Computed values of electron affinity and ionisation energy for films with (100) faces

The table lists the electron affinity and ionisation energy of 7 films with (100) faces, calculated with r2SCAN in the unnamed plane-wave code.

```
crystal        crystal structure                    film  electron affinity (eV)  ionisation energy (eV)
GaAlN2(100)                P-4m2                  14.1 Å                    3.27                     5.8
ZrTiO4(100)                    –  10 Å, O at the surface                    3.86                     6.6
In5Sb2P3(100)               Imm2                   4.3 Å                    3.58                     5.4
ZrGeO4(100)                 C2/m                   5.6 Å                    2.56                     6.8
LaTaO4(100)                I-4m2                   6.0 Å                    3.11                     5.4
Si3Sn(100)                  C2/m         9.9 Å, H-capped                    3.63                     4.8
SrBiClO2(100)               Cmcm                  11.4 Å                    4.06                     6.1
```

The ionisation energy is highest for ZrGeO4(100), at 6.8 eV, and lowest for Si3Sn(100), at 4.8 eV. The electron affinity does not vary in any consistent way with the ionisation energy among these crystals. Among the crystals, the 4 that contain oxygen average 6.2 eV in ionisation energy, against 5.3 eV for the remainder.